This table collects PBE+SOC results for the formation energy, density of states near the Fermi level and mean nearest-neighbour distance of 8 crystals of three elements. I performed the calculations with the unnamed code. Unlike the other columns, the mean atomic mass requires no calculation and is derived from the formula alone.

| crystal | structure | formation energy (eV/atom) | DOS within 0.2 eV of the Fermi level (states/eV per atom) | mean nearest-neighbour distance (Å) | mean atomic mass (u) |
|---|---|---|---|---|---|
| GeSn3C2 | P3m1 | 0.7419 | 0.226 | 2.2870 | 75 |
| GePb3C2 | P3m1 | 1.1910 | 0.227 | 2.3943 | 120 |
| Si3GeC2 | P3m1 | 0.2045 | 0.255 | 1.9860 | 30 |
| TaSiC2 | P6_3mc | 0.0629 | 0.343 | 1.9688 | 58 |
| Y6ZnAg | P-6m2 | −0.0346 | 1.231 | 3.2761 | 88 |
| Y6MgAg | P-6m2 | 0.0022 | 1.449 | 3.3720 | 83 |
| LiY6Ag | P-6m2 | 0.0905 | 1.578 | 3.3611 | 81 |
| CaY6Ag | P-6m2 | 0.1085 | 1.937 | 3.4817 | 85 |

At the upper end of the density of states near the Fermi level values lies CaY6Ag with 1.937 states/eV per atom. At the lower end lies GeSn3C2 with 0.226 states/eV per atom. A higher density of states near the Fermi level mostly goes along with a larger mean nearest-neighbour distance in this set. An exception: TaSiC2 has a higher density of states near the Fermi level than GeSn3C2 (0.343 states/eV per atom against 0.226 states/eV per atom), yet its mean nearest-neighbour distance of 1.9688 Å is smaller than the 2.2870 Å of GeSn3C2. Among the crystals, 4 contain carbon. Their mean density of states near the Fermi level is 0.263 states/eV per atom, compared with 1.549 states/eV per atom for the others.